## Crystals that contain fluorine: maximum atomic spin moments

Below are 19 crystals that contain fluorine. Their maximum atomic spin moments were calculated with r2SCAN. The program was VASP. Before these calculations, all structures were relaxed with PBE+U. The column with the mean atomic mass needs no calculation. The formula determines it.

```
crystal,mean atomic mass (u),max. spin moment of an atom (μB)
Ca3FeF8 (Cmcm),27.3,3.7
CsMnAuF6 (Imma),55.4,3.4
Ca2CrO3F (P4/nmm),28.4,2.7
RbMnCrF6 (Imma),34.0,4.6
Cs2CrOF4 (Cmcm),51.2,2.0
Cs2KNiF5 (P4/mbm),51.0,1.7
ScNi2F8 (I-42m),28.6,2.0
NaTiNi2F10 (Fdd2),27.0,1.4
Cs2RbNi3F9 (P6_3/mmc),46.6,1.7
CsK3Mn2F12 (P-4m2),32.7,2.8
CsTl2FeF6 (Fm-3m),71.2,4.3
CsBeNiF6 (Imma),35.0,2.2
SrMgCoF6 (P-31c),31.6,2.8
Rb3VF7 (P4/mbm),40.0,1.0
CsRbVF7 (Pmmn),40.2,0.0
NaCoRhF6 (P4_2nm),33.2,2.8
Tl2FeF5 (C2/c),69.9,4.3
KNa2Co2F7 (Fmmm),28.0,2.7
NaCr2Cu3F12 (Cmmm),30.3,2.9
```

The maximum atomic spin moment ranges from 0.0 μB for CsRbVF7 to 4.6 μB for RbMnCrF6. Sort the crystals by mean atomic mass. The maximum atomic spin moment then follows no clear trend.